**Computed formation energy, density and volume per atom for a set of crystals of space group P6/mmm that contain nickel**

With VASP 6.6.1, the formation energy, density and volume per atom were computed at the r2SCAN level for 7 crystals of space group P6/mmm that contain nickel, which are collected in the following table. The mean atomic mass listed in the table follows from the formula of each crystal rather than from the computed results.

```
crystal,formation energy (eV/atom),mean atomic mass (u),density (g/cm³),volume per atom (Å³)
In2Ni3Au,-0.0493,100,10.018,16.6
LaNi5,-0.2500,72,8.559,14.0
NiGe,-0.1845,66,7.844,13.9
LuNi5,-0.3074,78,10.010,13.0
ScNi5,-0.2689,56,7.488,12.5
ZrNi6Si6,-0.5502,47,6.458,12.1
LaNi3B2,-0.3219,56,7.945,11.7
```

The volume per atom ranges from 11.7 Å³ for LaNi3B2 to 16.6 Å³ for In2Ni3Au. For most crystals in the table, a higher formation energy is accompanied by a larger volume per atom. One deviation is found for NiGe and LaNi5. The formation energy is −0.1845 eV/atom for NiGe and −0.2500 eV/atom for LaNi5, while the volume per atom is 13.9 Å³ and 14.0 Å³, so the volume per atom of NiGe is smaller despite its higher formation energy.